**Computed band gap, mean nearest-neighbour distance and density for crystals that contain sulfur**

For 12 crystals that contain sulfur, the band gap, mean nearest-neighbour distance and density were calculated with PBEsol, using GPAW, and are collected in the table.

| crystal | band gap (eV) | mean nearest-neighbour distance (Å) | density (g/cm³) |
|---|---|---|---|
| Ge2SnS5O (P1) | 1.5 | 2.1116 | 3.58 |
| PdS2 (Pbca) | 0.0 | 2.1697 | 5.05 |
| GeSeS (Cc) | 1.8 | 2.2846 | 4.05 |
| NbCrS4 (Cmmm) | 0.0 | 2.3278 | 4.13 |
| Zn5TeSeS3 (Imm2) | 1.1 | 2.3837 | 4.89 |
| Nb2P2SeS (Imm2) | 0.0 | 2.4816 | 6.05 |
| Cd2SeS (R3m) | 0.6 | 2.5463 | 5.31 |
| Ge2Sn2TeSeS2 (P1) | 0.3 | 2.5844 | 5.60 |
| AgBiS2 (Amm2) | 0.0 | 2.6187 | 7.21 |
| Cd3SiS (P3m1) | 0.0 | 2.7188 | 6.39 |
| ZnPb4Te3S2 (C2/m) | 0.0 | 2.7848 | 7.77 |
| PbSnS2 (Pmm2) | 0.0 | 2.8347 | 6.53 |

The largest mean nearest-neighbour distance in the table is found for PbSnS2 (2.8347 Å), the smallest for Ge2SnS5O (2.1116 Å). In general, the mean nearest-neighbour distance is larger where the density is higher. An exception is seen for PdS2 and NbCrS4: PdS2 has the higher density of the two (5.05 g/cm³ against 4.13 g/cm³), yet its mean nearest-neighbour distance is smaller (2.1697 Å against 2.3278 Å).